**Volume per atom and formation energy of crystals of space group Cmmm**

Using MACE at the MACE-MPA-0 level, we calculated the volume per atom and formation energy of 12 crystals of space group Cmmm. The values are listed below. No calculation was needed for the mean atomic mass, which is obtained from the formula.

| crystal | volume per atom (Å³) | mean atomic mass (u) | formation energy (eV/atom) |
|---|---|---|---|
| Cr4CN3 | 8.23 | 32.8 | -0.30 |
| Ge3SnO8 | 10.42 | 38.7 | -1.76 |
| PtRuO4 | 11.14 | 60.0 | -0.89 |
| Zr4CN3 | 12.39 | 52.4 | -1.58 |
| Al8Ni6CuAg | 12.65 | 46.2 | -0.51 |
| ZrNbNi4Si4 | 13.28 | 53.1 | -0.70 |
| TiSi | 14.43 | 38.0 | -0.54 |
| In3CoNi2 | 17.57 | 86.8 | -0.08 |
| In3Ni2Cu | 18.09 | 87.6 | -0.13 |
| LaNiPd4 | 18.17 | 103.9 | -0.54 |
| TaAsS4 | 21.52 | 64.0 | -0.43 |
| NbVTe4 | 27.76 | 109.0 | -0.25 |

At the top of the range for volume per atom is NbVTe4, with 27.76 Å³. At the bottom is Cr4CN3, with 8.23 Å³. On the whole, the mean atomic mass is higher where the volume per atom is larger. TiSi and PtRuO4 go against this tendency. The volume per atom is larger for TiSi (14.43 Å³) than for PtRuO4 (11.14 Å³), whereas the mean atomic mass of TiSi, 38.0 u, is lower than that of PtRuO4, 60.0 u.